### Work function and surface energy of films that contain nickel

Work function and surface energy, calculated with PBE in VASP 6.6.1, for 19 films that contain nickel. Values are below.

```
crystal	crystal structure	film	work function (eV)	surface energy (J/m²)
Zr2NiPtSn2(11-20)	R3m	6.7 Å	4.215	1.746
NbNi3(100)	Pmmn	6.4 Å	4.679	2.099
Fe3Co2Ni(010)	Cmmm	17.5 Å	4.705	2.295
FeNiB2(010)	Amm2	4.4 Å	4.694	2.928
CoNiAs2(001)	Pnnm	5.4 Å	4.858	1.156
La2InNi2(101)	P4/mbm	6.9 Å	2.963	1.025
Al5Ni3Cu2(110)	P4/mmm	4.1 Å	4.653	1.361
NiRuGe2(110)	P4/mmm	4.3 Å	4.767	0.797
NiCu2(100)	C2/m	3.8 Å	4.769	1.728
NiPtSiGe(010)	P2_1/m	7.1 Å	4.690	1.398
Ni6MoSi6(10-11)	P6/mmm	3.7 Å	4.714	1.669
NiS(10-10)	NiAs type	14.9 Å	5.372	0.454
NiGe(100)	Pnma	10.8 Å	4.620	1.695
Ni3Si2Ge(001)	Pmmn	9.5 Å	4.065	1.299
CoNiSi4(101)	P4/mmm	12.4 Å	4.893	1.308
In4Ni(110)	Ccce	5.6 Å	4.009	0.442
NiPdGe2(100)	Pmn2_1	7.1 Å	4.483	1.184
BaNi2As2(001)	C2/m	3.9 Å	4.319	0.595
NiH(110)	rock salt	21.1 Å	4.457	1.573
```

Work function runs from 2.963 eV for La2InNi2(101) up to 5.372 eV for NiS(10-10). Sorting by work function says little about surface energy here. Similar work function, different surface energy: FeNiB2(010) (4.694 eV, 2.928 J/m²) and NiRuGe2(110) (4.767 eV, 0.797 J/m²).